### Minimum optical phonon frequency, bulk modulus and elastic constant C11 of crystals of space group I-4m2

For 10 crystals of space group I-4m2, we calculated minimum optical phonon frequency, bulk modulus and elastic constant C11 with PET-OMat-S in UPET 0.3.1. The results are in the table. The mean atomic mass was not computed. It is taken from each formula.

| crystal | min. optical phonon at Γ (cm⁻¹) | bulk modulus (GPa) | C11 (GPa) | mean atomic mass (u) |
|---|---|---|---|---|
| Ge5Sn2Pb3 | 32 | 40 | 74.53 | 122 |
| In5SbAs4 | 37 | 46 | 80.84 | 100 |
| Hg3SeS2 | 24 | 46 | 74.38 | 124 |
| GaIn2As3 | 50 | 52 | 93.78 | 87 |
| Ga2TlAs3 | 37 | 53 | 94.69 | 95 |
| Al2CuAsTe2 | 54 | 56 | 100.62 | 75 |
| GePb3C2 | 46 | 58 | 92.22 | 120 |
| Li2CoCuO4 | 172 | 114 | 213.50 | 25 |
| MnFeCo2 | 196 | 127 | 201.60 | 57 |
| NbAl2Ru | 125 | 174 | 206.93 | 62 |

In most cases, the crystal with the higher elastic constant C11 also has the higher bulk modulus. Ga2TlAs3 is an exception. Its elastic constant C11 is higher than that of GePb3C2 (94.69 GPa against 92.22 GPa), but its bulk modulus is lower (53 GPa against 58 GPa). The highest bulk modulus is found for NbAl2Ru (174 GPa), the lowest bulk modulus for Ge5Sn2Pb3 (40 GPa). Of the crystals, 4 contain arsenic. Their mean bulk modulus is 52 GPa, against 93 GPa for the others.